## Table of density, volume per atom and formation energy for crystals that contain tellurium

We calculated the density, volume per atom and formation energy of 16 crystals that contain tellurium. The method was MACE-MPA-0, and the program was MACE. The mean atomic mass needs no calculation. The formula fixes it.

\begin{tabular}{lrrrrr}
\hline
crystal & structure & density (g/cm³) & volume per atom (Å³) & mean atomic mass (u) & formation energy (eV/atom) \\
\hline
Cr3Ag2TeS6 & P-62m & 5.43 & 17.625 & 58 & -0.444 \\
Sc3CuTe2S3 & P-62m & 3.06 & 33.200 & 61 & -1.019 \\
Sr3Zr2Te3S4 & I4mm & 4.23 & 31.267 & 80 & -1.422 \\
Li2AlInTe4 & I-4 & 4.33 & 31.956 & 83 & -0.702 \\
GeSb2Te2S2 & Cm & 4.85 & 31.100 & 91 & -0.095 \\
MnTe & NiAs type & 6.34 & 23.922 & 91 & -0.142 \\
Mn5PbTe5Se & P3m1 & 4.92 & 33.740 & 100 & -0.191 \\
GeTe & R3m & 5.82 & 28.588 & 100 & -0.117 \\
LaTeCl & Pnma & 5.82 & 28.716 & 101 & -2.070 \\
MgCd2Te3 & Pm & 4.84 & 36.164 & 105 & -0.625 \\
MnCdTe2 & Pmn2\_1 & 5.01 & 34.988 & 106 & -0.318 \\
LaTeBr & Pnma & 6.26 & 30.628 & 115 & -1.882 \\
Na2Bi2Te3Se & Imm2 & 6.06 & 31.699 & 116 & -0.555 \\
Zn2HgTe3 & I2\_12\_12\_1 & 6.99 & 28.295 & 119 & -0.252 \\
Cd2Pb4TeSe4S & Amm2 & 7.34 & 28.826 & 127 & -0.474 \\
ZnPb2TeSe2 & Immm & 7.60 & 27.865 & 128 & -0.391 \\
\hline
\end{tabular}

We see no clear link between the formation energy and the density in these data. Of all crystals here, GeSb2Te2S2 has the highest formation energy. Its value is -0.095 eV/atom. The lowest formation energy belongs to LaTeCl, with -2.070 eV/atom.